Crystals of space group I-4m2 that contain oxygen: volume per atom and density

The volume per atom and density in this table come from CHGNet 0.3.0 calculations in the chgnet package and cover 9 crystals of space group I-4m2 that contain oxygen. I took the mean atomic mass straight from the formula, not from the calculations.

```
crystal      mean atomic mass (u)  volume per atom (Å³)  density (g/cm³)
GdErV2O8                       46                 13.87             5.53
Sr4MgHf3O10                    59                 17.32             5.70
FeSbO4                         40                 13.02             5.14
HfTiO4                         48                 12.98             6.19
ZrHfTiSiO8                     39                 11.81             5.55
ZrHfO4                         56                 14.51             6.36
HfVO4                          49                 12.91             6.29
VAlO4                          24                 10.51             3.74
La3Ti2N3O4                     52                 13.49             6.35
```

Volume per atom ranges from 10.51 Å³ for VAlO4 up to 17.32 Å³ for Sr4MgHf3O10. As a rule, the larger the volume per atom, the higher the mean atomic mass, although the trend is not strict. GdErV2O8 does not fit the trend. Compared with HfVO4, its volume per atom is larger (13.87 Å³ against 12.91 Å³), while its mean atomic mass is lower (46 u against 49 u).